Calculations with PET-OMAD-S+D3(BJ) in UPET gave the shear modulus, maximum zone-centre phonon frequency without LO shift and bulk modulus listed here for 10 crystals that contain tellurium.

```
crystal     structure  shear modulus (GPa)  max. phonon at Γ, no LO shift (cm⁻¹)  bulk modulus (GPa)
As2Te2S           R3m                21.60                                 226.3               58.64
SbAsTe2Se      P2_1/m                21.85                                 190.6               51.67
BiSbTeSe2         R3m                23.45                                 182.8               48.16
As2Te2Se         R-3m                24.91                                 213.0               54.37
Zn6TeSe3S2       P3m1                28.17                                 337.0               68.17
WMoTeSe3       Pmn2_1                32.00                                 329.6               70.30
Mo5Te3Se7          Cm                39.55                                 335.3               69.74
MoTeSe           Pmma                42.25                                 326.2               68.45
Mo4TeSe4S3         Cm                44.82                                 432.4               71.87
W2TeS3         Pmn2_1                51.85                                 430.4               81.61
```

Where the bulk modulus was higher, the maximum zone-centre phonon frequency without LO shift was usually higher too. One exception was WMoTeSe3: its bulk modulus was higher than that of Zn6TeSe3S2 (70.30 GPa against 68.17 GPa), yet its maximum zone-centre phonon frequency without LO shift was lower (329.6 cm⁻¹ against 337.0 cm⁻¹). At the top of the range in maximum zone-centre phonon frequency without LO shift stood Mo4TeSe4S3 with 432.4 cm⁻¹, and at the bottom BiSbTeSe2 with 182.8 cm⁻¹. Some of these crystals exist only on paper, and the calculations did not show whether all of them can be made.